Crystals of space group Cm that contain phosphorus: formation energy and mean nearest-neighbour distance

Using VASP and PBEsol, I worked out the formation energy and mean nearest-neighbour distance of 9 crystals of space group Cm that contain phosphorus. The results are gathered in the table. No calculation lies behind the mean atomic mass. The formula fixes it.

| crystal | formation energy (eV/atom) | mean nearest-neighbour distance (Å) | mean atomic mass (u) |
|---|---|---|---|
| In6Sb2As3P | -0.01 | 2.73 | 99.02 |
| In5Sb2As2P | -0.13 | 2.64 | 99.84 |
| Al2In4Sb2AsP3 | -0.21 | 2.52 | 77.05 |
| AlIn6As5P2 | -0.23 | 2.54 | 82.32 |
| AlGaIn4As5P | -0.24 | 2.52 | 80.13 |
| Ga3In3AsP5 | -0.25 | 2.42 | 65.29 |
| GaB3P4 | -0.26 | 2.00 | 28.26 |
| Al5GaAs2P4 | -0.49 | 2.38 | 39.86 |
| InPN2O | -0.62 | 1.72 | 37.96 |

The largest mean nearest-neighbour distance in the table belongs to In6Sb2As3P, at 2.73 Å, and the smallest to InPN2O, at 1.72 Å. I see a general tendency for the mean nearest-neighbour distance to be larger when the mean atomic mass is higher. It is a tendency, not a law. In5Sb2As2P and In6Sb2As3P break the pattern. With 99.84 u, In5Sb2As2P has the higher mean atomic mass (against 99.02 u for In6Sb2As3P), while its mean nearest-neighbour distance of 2.64 Å is smaller than the 2.73 Å of In6Sb2As3P.